Crystals that contain indium compared by mean nearest-neighbour distance, shear modulus and density

For 11 crystals that contain indium, mean nearest-neighbour distance, shear modulus and density were calculated with PET-MAD-S 1.6, using UPET. The results are collected below.

| crystal | structure | mean nearest-neighbour distance (Å) | shear modulus (GPa) | density (g/cm³) |
|---|---|---|---|---|
| ScInGeTe4 | Cmme | 2.942 | 22 | 5.81 |
| CsRbLiInCl6 | F-43m | 2.754 | 15 | 3.41 |
| Al3InN4 | Pm-3m | 2.119 | 172 | 5.49 |
| AlGaIn2SbAs3 | Pmm2 | 2.548 | 30 | 5.17 |
| In4Se3S | Pm-3m | 2.907 | 23 | 6.15 |
| Ga2In2SbAsP2 | P3m1 | 2.496 | 29 | 5.08 |
| KIn2TlC2 | P-6m2 | 2.570 | 26 | 6.31 |
| Al2GaInN4 | Pm | 1.925 | 102 | 5.16 |
| In6Sb2As2PN | Cm | 2.496 | 24 | 5.73 |
| In6Sb3As2P | Pm | 2.663 | 23 | 5.51 |
| LiIn2BiSe2 | I-4m2 | 2.649 | 16 | 5.57 |

Shear modulus and mean nearest-neighbour distance mostly change in opposite directions, with higher shear moduli going along with smaller mean nearest-neighbour distances. In4Se3S and LiIn2BiSe2 go against this. In4Se3S has the higher shear modulus (23 GPa against 16 GPa), yet its mean nearest-neighbour distance, 2.907 Å, is larger than that of LiIn2BiSe2, 2.649 Å. A further case is ScInGeTe4 against CsRbLiInCl6. Although ScInGeTe4 has the higher shear modulus (22 GPa versus 15 GPa), its mean nearest-neighbour distance is larger, at 2.942 Å compared with 2.754 Å for CsRbLiInCl6. No crystal in the table exceeds the shear modulus of Al3InN4, 172 GPa, and none falls below that of CsRbLiInCl6, 15 GPa. Splitting the table by whether the crystals contain aluminium gives a mean shear modulus of 101 GPa for those 3 and 22 GPa for the others.